Crystals with the Heusler structure that contain palladium and their density of states near the Fermi level, lattice parameter a, Fermi velocity and density

We have now calculated the density of states near the Fermi level, lattice parameter a, Fermi velocity and density for 13 crystals with the Heusler structure that contain palladium, using LDA in SIESTA, and the results are collected in the table.

```
crystal  DOS within 0.2 eV of the Fermi level (states/eV per atom)   a (Å)  mean Fermi velocity (×10⁵ m/s)  density (g/cm³)
Mn2AuPd                                                      0.665  6.1582                            5.49            11.75
Sc2ZnPd                                                      0.634  6.4665                            4.36             6.43
HfAlPd2                                                      0.577  6.2989                            4.69            11.12
Al2AuPd                                                      0.202  6.1548                           12.80            10.18
LiAl2Pd                                                      0.219  5.9995                           10.91             5.15
LiPd2Ge                                                      0.429  5.9504                            7.39             9.22
ScAlPd2                                                      0.467  6.2508                            6.37             7.74
Cu2PdSn                                                      0.315  6.0876                           10.12            10.37
Au2PdSn                                                      0.447  6.4980                            7.64            14.99
LiGa2Pd                                                      0.223  6.0323                           10.80             7.65
InAuPd2                                                      0.366  6.3450                            9.34            13.64
Li2AuPd                                                      0.211  5.8715                           11.07            10.41
LiPd2Sn                                                      0.384  6.2113                            8.90             9.38
```

The Fermi velocity is highest for Al2AuPd and lowest for Sc2ZnPd, with values of 12.80 ×10⁵ m/s and 4.36 ×10⁵ m/s. As a rough rule here, the higher the Fermi velocity, the lower the density of states near the Fermi level. Compare Mn2AuPd with Sc2ZnPd. The Fermi velocity is higher for Mn2AuPd (5.49 ×10⁵ m/s against 4.36 ×10⁵ m/s), but the density of states near the Fermi level of Mn2AuPd is higher (0.665 states/eV per atom against 0.634 states/eV per atom). Keep in mind that LDA typically underestimates volumes slightly, and the densities are slightly too high as a result.